Entries: 11 crystals of space group P4/mmm. Columns: maximum zone-centre phonon frequency without LO shift, density and minimum optical phonon frequency, as calculated with PET-OMAD-S in UPET 0.3.1. The mean atomic mass is not a calculated result. It follows from the formula.

```
crystal     max. phonon at Γ, no LO shift (cm⁻¹)  density (g/cm³)  min. optical phonon at Γ (cm⁻¹)  mean atomic mass (u)
Na2ScTlCl6                                 358.6              2.7                           -149.8                  50.8
SrCaTi2O6                                  818.5              4.6                           -127.4                  31.9
Al2SbAs                                    263.7              5.0                            -72.2                  62.7
CsAgPb2I6                                  135.1              5.1                            -63.4                 141.7
KLaSn2Se6                                  182.3              5.1                            -39.3                  88.9
CdPbSe2                                    122.2              7.8                             24.7                 119.4
Li2BrCl                                    275.6              3.0                             79.1                  32.3
NbRu2Mo                                    212.2             10.9                             99.7                  97.7
Ti2Al5W                                    338.6              5.6                            124.4                  51.8
CoPdSi4                                    382.0              5.5                            145.2                  46.3
TaVC2                                      694.0             10.6                            166.9                  64.0
```

The maximum zone-centre phonon frequency without LO shift ranges from 122.2 cm⁻¹ for CdPbSe2 to 818.5 cm⁻¹ for SrCaTi2O6. As a rule, though not without exceptions, a crystal with a higher mean atomic mass has a lower maximum zone-centre phonon frequency without LO shift.

Not every pair follows this. For TaVC2 the mean atomic mass is 64.0 u, for Li2BrCl it is 32.3 u, yet the maximum zone-centre phonon frequency without LO shift of TaVC2, at 694.0 cm⁻¹, is higher than the 275.6 cm⁻¹ of Li2BrCl. SrCaTi2O6 (mean atomic mass 31.9 u, maximum zone-centre phonon frequency without LO shift 818.5 cm⁻¹) and Li2BrCl (mean atomic mass 32.3 u, maximum zone-centre phonon frequency without LO shift 275.6 cm⁻¹) match in mean atomic mass but not in maximum zone-centre phonon frequency without LO shift. Imaginary frequencies appear in the table as negative values, and their presence means the structure is not stable in this form.